This brief records the shear modulus and longitudinal speed of sound calculated for 17 crystals that contain hafnium. All values came from PBEsol calculations run in VASP.

```
crystal	structure	shear modulus (GPa)	longitudinal speed of sound (km/s)
Ba2HfSe2S2	I4/mmm	30.5	4.17
Hf2CoPd	Heusler	34.6	4.02
HfRhBi	half-Heusler	56.0	4.11
HfPN3	Amm2	65.6	6.73
MgHf2O5	Cmcm	66.5	5.84
HfTiCd2O6	R3	75.1	6.04
Zr3HfNi4Sn4	P-43m	80.7	5.31
HfTiPb2O6	P4/mmm	95.1	5.75
HfTi3Ni4Si4	P-43m	98.3	6.84
HfO2	fluorite	120.6	6.26
HfMo2C3	P-3m1	148.8	7.06
Zr3HfN4	Cmmm	161.6	7.37
Hf2TiTaN4	I-4m2	172.8	6.56
ZrHf2TiN4	I-4m2	172.8	7.03
HfNbV2N4	P3m1	184.2	7.81
Hf3TiC4	Pm-3m	186.7	6.71
HfTiB4	Pmmm	257.9	8.61
```

Crystals with a higher shear modulus mostly had a higher longitudinal speed of sound as well. An exception appeared between HfTiPb2O6 and HfPN3. The shear modulus was 95.1 GPa for HfTiPb2O6 and 65.6 GPa for HfPN3, but the longitudinal speed of sound was 5.75 km/s and 6.73 km/s, so the longitudinal speed of sound of HfTiPb2O6 was lower. Likewise, Hf3TiC4 showed the higher shear modulus (186.7 GPa, compared with 148.8 GPa for HfMo2C3), while its longitudinal speed of sound was lower (6.71 km/s, compared with 7.06 km/s). Of all entries, HfTiB4 gave the highest longitudinal speed of sound (8.61 km/s) and Hf2CoPd the lowest (4.02 km/s).